Films that contain aluminium and their calculated electron affinity and band gap

The table below lists the electron affinity and band gap of 8 films that contain aluminium, all calculated with PBE in SIESTA 5.4.2. We took structures that had already been relaxed with r2SCAN.

```
crystal            crystal structure    film  electron affinity (eV)  band gap (eV)
AlGaIn4As6(010)                   Cm  12.6 Å                   3.931           0.83
AlAs(110)                zinc blende  10.0 Å                   4.355           0.87
AlInP2(11-20)                    R3m   9.9 Å                   4.198           1.10
AlGa2Sb2As(11-20)               P3m1   4.2 Å                   3.438           1.50
Al2AsP(110)                   Pmn2_1   6.8 Å                   3.638           1.79
AlBN2(010)                        Cm   6.7 Å                   2.881           2.09
AlGaO3(010)                       Cc   5.6 Å                   3.776           3.20
ScAlO3(11-20)                    R3c  10.1 Å                   2.658           3.87
```

The largest band gap in the table belongs to ScAlO3(11-20), at 3.87 eV, while AlGaIn4As6(010) has the smallest, at 0.83 eV. The electron affinity tends to run against the band gap, being smaller for most crystals whose band gap is larger. AlGaO3(010) and AlGa2Sb2As(11-20) run against this tendency. Although the band gap of AlGaO3(010) is larger, 3.20 eV as against 1.50 eV, its electron affinity (3.776 eV) is larger than that of AlGa2Sb2As(11-20) (3.438 eV). Taken as a group, the 4 crystals that contain arsenic average 1.25 eV in band gap, against 2.56 eV for all other entries.